Each row of the table is one of 8 crystals of space group P3m1. The columns give the elastic constant C13, Young's modulus and volume per atom. These are results of rVV10 calculations in the unnamed code.

| crystal | C13 (GPa) | Young's modulus (GPa) | volume per atom (Å³) |
|---|---|---|---|
| TaW3Se2S6 | 12.2 | 84.1 | 19.6 |
| InGe2BiS5 | 26.1 | 41.0 | 23.5 |
| TaMoTe2S2 | 13.4 | 67.1 | 23.0 |
| Ga4TeSe3 | 12.7 | 40.5 | 27.2 |
| PbCl2 | 18.5 | 20.6 | 30.6 |
| ScGeSnSbTe5 | 27.0 | 58.6 | 31.7 |
| SrAlSiH | 21.6 | 95.7 | 19.3 |
| TiSnSe2S2 | 15.2 | 50.2 | 23.3 |

- Crystals with a higher Young's modulus mostly have a smaller volume per atom.
- The tendency does not hold for ScGeSnSbTe5 and InGe2BiS5. The Young's modulus of ScGeSnSbTe5 is 58.6 GPa, that of InGe2BiS5 is 41.0 GPa. The volume per atom of ScGeSnSbTe5 is 31.7 Å³, that of InGe2BiS5 is 23.5 Å³, so it is larger for ScGeSnSbTe5.
- The Young's modulus ranges from 20.6 GPa for PbCl2 to 95.7 GPa for SrAlSiH.